Using VASP 6.6.1 at the MS2 level, we computed the minimum direct gaps of 9 crystals that contain indium. The table collects these results. Before the calculations, all structures were relaxed with a different method, PBE. The mean atomic mass in the table is not a result of the calculations. It follows from the formula alone.

| crystal | mean atomic mass (u) | minimum direct gap (eV) |
|---|---|---|
| InAlN2 (Cm) | 42.45 | 1.18 |
| HfInN2F (P-6m2) | 68.06 | 0.59 |
| AlIn3O6 (R3) | 46.74 | 1.85 |
| Y2InN3 (Immm) | 55.78 | 1.75 |
| AlGaIn2S6 (P-6m2) | 51.87 | 0.61 |
| Al2GaInO6 (Cm) | 33.45 | 2.38 |
| InBP2 (R3m) | 46.89 | 0.61 |
| AlGaIn2P4 (P3m1) | 56.28 | 1.09 |
| Ga3In4P7 (R3m) | 63.23 | 0.94 |

Compare the minimum direct gap with the mean atomic mass: where the first is larger, the second is usually lower. Compare AlGaIn2P4 with InBP2. Although AlGaIn2P4 has the larger minimum direct gap of the two (1.09 eV against 0.61 eV), its mean atomic mass of 56.28 u is higher than the 46.89 u of InBP2. The minimum direct gap ranges from 0.59 eV for HfInN2F to 2.38 eV for Al2GaInO6.